**Table of band gap and net spin moment per atom for crystals that contain chlorine**

The 6 crystals that contain chlorine in the table are listed with their band gap and net spin moment per atom. These were obtained from calculations with r2SCAN0 in VASP 6.6.1. Before these calculations, the structures were relaxed with rev-vdW-DF2. Unlike the other columns, the mean atomic mass is fixed by the chemical formula.

```
crystal     structure  mean atomic mass (u)  band gap (eV)  net moment per atom (μB)
MnCl2            C2/m                 41.95          6.394                      0.00
Ni3BrCl5           Cm                 48.14          5.038                      0.67
CoNi2BrCl5         Cm                 48.16          4.883                      0.78
Co2NiBrCl5         Cm                 48.19          4.939                      0.89
Co3BrCl5           Cm                 48.22          4.957                      1.00
NiSnCl6            R3                 48.76          5.012                      0.25
```

A larger net spin moment per atom generally goes with a smaller band gap. An exception: Co3BrCl5, with a larger net spin moment per atom than CoNi2BrCl5 (1.00 μB against 0.78 μB), has a band gap of 4.957 eV, which is larger than the 4.883 eV of CoNi2BrCl5. The 3 crystals that contain cobalt have a mean net spin moment per atom of 0.89 μB. The others have a mean of 0.31 μB. In the table, Co3BrCl5 has the largest net spin moment per atom, at 1.00 μB, and MnCl2 has the smallest net spin moment per atom, at 0.00 μB.